The table below lists the elastic constant C13 and estimated Vickers hardness of 18 crystals of three elements, all calculated with SevenNet-0 in SevenNet.

| crystal | C13 (GPa) | estimated Vickers hardness (GPa) |
|---|---|---|
| GaIn2As3 (P3m1) | 30.2 | 3.01 |
| In3Sb2P (I-4m2) | 33.6 | 1.90 |
| In5Sb2P3 (I-4m2) | 34.4 | 2.18 |
| Si7Ge3Sn2 (P3m1) | 41.9 | 4.03 |
| Ga2SbP (P-4m2) | 43.3 | 2.95 |
| Si4GeSn3 (R3) | 45.7 | 2.24 |
| Si4GeSn2 (R3m) | 46.6 | 2.54 |
| GaInP2 (P-4m2) | 49.9 | 4.24 |
| AlGa2P3 (P3m1) | 51.5 | 4.31 |
| Si5GeSn2 (P-42m) | 51.7 | 4.03 |
| Ga2InP3 (I-4m2) | 53.2 | 4.31 |
| Ga2AsP (P-4m2) | 53.3 | 4.49 |
| Si5Sn2C (P-42m) | 62.4 | 3.76 |
| Al2AsP (P-4m2) | 66.4 | 5.43 |
| Ge3Sn3N8 (P-6) | 66.8 | 7.06 |
| GeSn2N4 (R3m) | 93.9 | 11.30 |
| Si5SnC6 (P3m1) | 105.8 | 15.53 |
| Si7SnC8 (P3m1) | 105.8 | 16.50 |

Si7SnC8 comes out with the highest estimated Vickers hardness in the table, 16.50 GPa, whilst In3Sb2P has the lowest estimated Vickers hardness, 1.90 GPa. Broadly speaking, the estimated Vickers hardness and the elastic constant C13 rise together, though there are some exceptions. AlGa2P3 goes against this. Its estimated Vickers hardness is higher than that of Si5Sn2C (4.31 GPa against 3.76 GPa), yet its elastic constant C13 is lower (51.5 GPa against 62.4 GPa).